**The volume per atom, density and formation energy of crystals that contain arsenic, as calculated**

The table below gives the volume per atom, density and formation energy of 14 crystals that contain arsenic, as calculated with PBE in VASP 6.6.1.

```
crystal      structure  volume per atom (Å³)  density (g/cm³)  formation energy (eV/atom)
TaNbAsP           P3m1                  16.8            9.388                       -0.80
Bi4AsBrO4         C2/m                  20.1            8.718                       -0.91
CeAg2As2         P-3m1                  22.4            7.502                       -0.60
Ag3Bi2AsSe6      P-3m1                  24.1            7.418                       -0.19
Ca2Hg2SbAs        P4mm                  31.9            5.889                       -0.54
GaSb7As4P4        Pmm2                  24.7            5.662                        0.05
Au2AsPO8            C2                  15.9            5.454                       -1.03
Ga2SbAs           P3m1                  26.9            5.187                       -0.21
In2CuAsS2        I-4m2                  24.3            4.915                       -0.37
AlGaIn2As4       P-42m                  26.5            4.911                       -0.31
GaInAsP           Pmm2                  25.0            4.819                       -0.28
Al3BiAs2          P3m1                  26.5            4.591                       -0.24
AlGa2As3        P6_3mc                  23.7            4.570                       -0.38
Al5AsN4            I-4                  12.5            3.530                       -1.01
```

The largest volume per atom in the table is found for Ca2Hg2SbAs (31.9 Å³), and the smallest for Al5AsN4 (12.5 Å³). Where the formation energy is higher, the volume per atom is mostly larger too. Against this tendency, Ag3Bi2AsSe6 has a higher formation energy than Ca2Hg2SbAs (-0.19 eV/atom against -0.54 eV/atom) and still a smaller volume per atom (24.1 Å³ against 31.9 Å³). The 3 crystals that contain antimony have a mean volume per atom of 27.8 Å³, and the others one of 21.6 Å³. Whether all of these crystals can actually be made is not shown by such calculations, and some exist only on paper.